Mean nearest-neighbour distance and density of states near the Fermi level for a set of films with (100) faces that contain nitrogen

Here you find 10 films with (100) faces that contain nitrogen. For each of them, the mean nearest-neighbour distance and density of states near the Fermi level were calculated with PBEsol in VASP 6.6.1, and the table shows the results.

| crystal | crystal structure | film | mean nearest-neighbour distance (Å) | DOS within 0.2 eV of the Fermi level (states/eV per atom) |
|---|---|---|---|---|
| GaIn2Sb2N(100) | I-4m2 | 6.1 Å | 2.412 | 0.207 |
| TaWN2(100) | Imm2 | 8.7 Å | 2.124 | 0.357 |
| In2SbN(100) | – | 12 Å, N at the surface | 2.540 | 0.417 |
| Ti3CN2(100) | C2/m | 4.5 Å | 2.056 | 0.458 |
| ZrHfTi2N4(100) | I4/mmm | 8.8 Å | 2.095 | 0.484 |
| W3P2N(100) | – | 8 Å, N at the surface | 2.213 | 0.599 |
| TaVN2(100) | Imm2 | 7.1 Å | 2.041 | 0.677 |
| Ti8CN3(100) | Cmmm | 10.4 Å | 2.039 | 0.864 |
| VWN2(100) | Imm2 | 4.2 Å | 2.010 | 0.895 |
| Ti2V2CN(100) | C2/m | 3.4 Å | 1.954 | 1.200 |

The highest density of states near the Fermi level in the table belongs to Ti2V2CN(100) and the lowest density of states near the Fermi level to GaIn2Sb2N(100). If you compare the mean nearest-neighbour distance and the density of states near the Fermi level column, you will see that a larger mean nearest-neighbour distance mostly goes with a lower density of states near the Fermi level. One exception is W3P2N(100), whose mean nearest-neighbour distance of 2.213 Å is larger than the 2.056 Å of Ti3CN2(100), whilst its density of states near the Fermi level, 0.599 states/eV per atom, is higher than 0.458 states/eV per atom.